Calculated elastic constant C33, formation energy and elastic constant C13 of 8 crystals of three elements are collected in the table. All values were obtained with PBEsol in the unnamed plane-wave code.

| crystal | structure | C33 (GPa) | formation energy (eV/atom) | C13 (GPa) |
|---|---|---|---|---|
| AlNiCu2 | P4/mmm | 226 | -0.302 | 139.4 |
| PtRhMo2 | P4mm | 418 | -0.172 | 219.0 |
| Al3Ga2As5 | R3m | 141 | -0.386 | 35.9 |
| La2Ni2Sn | P4/mbm | 108 | -0.533 | 68.4 |
| AlCuPt2 | P3m1 | 362 | -0.325 | 132.1 |
| GaBP2 | P3m1 | 308 | -0.160 | 42.1 |
| MgSn2Br6 | P-31m | 44 | -1.087 | 28.2 |
| Mo2BAs | P-6m2 | 506 | -0.210 | 179.1 |

- Of the crystals in the table, GaBP2 has the highest formation energy (-0.160 eV/atom) and MgSn2Br6 the lowest formation energy (-1.087 eV/atom).
- Where the elastic constant C33 is higher, the formation energy is usually higher too.
- Compared with GaBP2, Mo2BAs has a higher elastic constant C33 (506 GPa against 308 GPa) but a lower formation energy (-0.210 eV/atom against -0.160 eV/atom), contrary to the trend.